**Computed values of density of states near the Fermi level and mean nearest-neighbour distance, films that contain titanium**

Here you find 11 films that contain titanium, each with its density of states near the Fermi level and mean nearest-neighbour distance. These numbers come from AM05 calculations run in SIESTA.

| crystal | crystal structure | film | DOS within 0.2 eV of the Fermi level (states/eV per atom) | mean nearest-neighbour distance (Å) |
|---|---|---|---|---|
| TiRh(11-20) | R-3m | 10.2 Å | 1.08 | 2.57 |
| Ti3CrFe2(110) | – | 12 Å, Cr at the surface | 0.80 | 2.52 |
| Ti3ZnFe2(110) | – | 12 Å, Zn at the surface | 0.79 | 2.51 |
| HfTiSi2(010) | – | 8 Å, Hf at the surface | 0.73 | 2.64 |
| TiFe(110) | – | 12 Å, Fe at the surface | 0.73 | 2.47 |
| Ti3Fe2Ru(110) | – | 12 Å, Ru at the surface | 0.63 | 2.52 |
| Ti2O3(0001) | R-3c | 4.7 Å | 0.62 | 1.87 |
| TiNi2SiGe2(110) | – | 8 Å, Ti at the surface | 0.53 | 2.34 |
| Ti3Nb3S2O10(100) | – | 10 Å, S at the surface | 0.52 | 2.01 |
| Ti3Nb3Se2O10(100) | – | 10 Å, Se at the surface | 0.52 | 2.03 |
| TiNbO4(100) | – | 10 Å, O at the surface | 0.43 | 1.92 |

HfTiSi2(010) has the largest mean nearest-neighbour distance of all entries (2.64 Å), while Ti2O3(0001) has the smallest (1.87 Å). In most cases, the crystal with the higher density of states near the Fermi level also has the larger mean nearest-neighbour distance. This does not hold for Ti3CrFe2(110) and HfTiSi2(010). The density of states near the Fermi level of Ti3CrFe2(110) is higher (0.80 states/eV per atom against 0.73 states/eV per atom), but its mean nearest-neighbour distance of 2.52 Å is smaller than the 2.64 Å of HfTiSi2(010). The density of states near the Fermi level is almost equal for Ti3Fe2Ru(110) (0.63 states/eV per atom) and Ti2O3(0001) (0.62 states/eV per atom). Their mean nearest-neighbour distance differs clearly, with 2.52 Å against 1.87 Å.